Below are 6 crystals of four elements with their mean nearest-neighbour distance, product of resistivity and mean free path and Drude plasma energy, all computed with r2SCAN using the unnamed plane-wave code.

```
crystal            mean nearest-neighbour distance (Å)  resistivity × mean free path (×10⁻¹⁶ Ω m²)  Drude plasma energy (eV)
ZrTiIrMo (F-43m)                                 2.776                                       8.841                      5.03
TiNbCN (P4/mmm)                                  2.182                                       7.085                      7.47
TiNb2CN2 (I4/mmm)                                2.126                                       7.684                      7.33
HfNiRuSi2 (I-4m2)                                2.431                                      12.783                      4.71
CuAgRhIr (P3m1)                                  2.655                                       7.832                      5.86
TiW2CN2 (Cm)                                     2.152                                      81.803                      1.59
```

The mean nearest-neighbour distance ranges from 2.126 Å for TiNb2CN2 to 2.776 Å for ZrTiIrMo. Here the mean nearest-neighbour distance gives no clear indication of the Drude plasma energy.